The table lists formation energy, density and volume per atom for 8 crystals of space group P-6m2, all calculated at the r2SCAN level with VASP 6.6.1.

```
crystal    formation energy (eV/atom)  density (g/cm³)  volume per atom (Å³)
Al2AgAuO4                       −2.18              7.9                11.064
MgIn2GeO6                       −1.94              5.9                11.815
In2CuSnO6                       −1.47              6.7                12.552
Ta3Nb5N8                        −1.37             10.7                10.847
Ta4NbN5                         −1.36             13.6                10.826
TiTaC2                          −0.18              8.9                11.752
AlCu7                           −0.10              8.3                11.781
Zr2TiNb3                         0.20              7.3                19.408
```

At 19.408 Å³, the volume per atom of Zr2TiNb3 is the largest in the set, while Ta4NbN5 sits at the bottom with 10.826 Å³. The volume per atom mostly runs against the density here, with some exceptions.

Compare Zr2TiNb3 with MgIn2GeO6. The density of Zr2TiNb3 is 7.3 g/cm³, that of MgIn2GeO6 5.9 g/cm³, and yet the volume per atom of Zr2TiNb3 (19.408 Å³) is larger than that of MgIn2GeO6 (11.815 Å³). Why Zr2TiNb3 is denser than MgIn2GeO6 despite a larger volume per atom: heavier atoms. They weigh 85 u on average in Zr2TiNb3 and 42 u in MgIn2GeO6. With density equal to mean atomic mass over volume per atom, this is the reason.